# Crystals that contain silver: mean nearest-neighbour distance, maximum zone-centre phonon frequency without LO shift and minimum optical phonon frequency

The table lists mean nearest-neighbour distance, maximum zone-centre phonon frequency without LO shift and minimum optical phonon frequency for 15 crystals that contain silver, calculated with PET-MAD-S 1.6 in UPET.

```
crystal	structure	mean nearest-neighbour distance (Å)	max. phonon at Γ, no LO shift (cm⁻¹)	min. optical phonon at Γ (cm⁻¹)
AlAgPt2F12	P-1	1.89	631.12	61
Ag2O	Pn-3m	2.06	541.70	42
InCd2AgS4	Pmn2_1	2.50	315.58	29
NaAgF2	P4/mmm	2.40	288.70	81
NaAlAg3	P6/mmm	2.78	302.15	56
Cu2Ag3PdSn2	Pm	2.75	179.63	65
KAgPdBr4	Pmmm	2.68	249.57	14
Ca3Ag3BiP2	P-6	2.83	236.25	62
Li2AgF3	P6_3/mcm	2.10	533.52	45
ZnGaAgAs2	P2/m	2.64	184.74	-85
K5AgS3	P-62m	2.88	256.79	-45
TiAg	P4/nmm	2.85	308.58	99
Ag2BrF	Amm2	2.60	181.08	-31
KTa2AgS6	Cmmm	2.52	465.31	-121
LuNb4AgO12	P-1	1.88	953.85	39
```

The largest mean nearest-neighbour distance is found for K5AgS3 and the smallest mean nearest-neighbour distance for LuNb4AgO12, at 2.88 Å and 1.88 Å. A larger mean nearest-neighbour distance generally goes with a lower maximum zone-centre phonon frequency without LO shift in this set. Against this tendency, TiAg has a larger mean nearest-neighbour distance than Ag2BrF (2.85 Å against 2.60 Å) and still a higher maximum zone-centre phonon frequency without LO shift (308.58 cm⁻¹ against 181.08 cm⁻¹). With almost equal mean nearest-neighbour distance, 1.89 Å for AlAgPt2F12 and 1.88 Å for LuNb4AgO12, the two differ clearly in maximum zone-centre phonon frequency without LO shift: 631.12 cm⁻¹ against 953.85 cm⁻¹.

Negative frequencies in the table denote imaginary modes, so the structure is not stable in this form.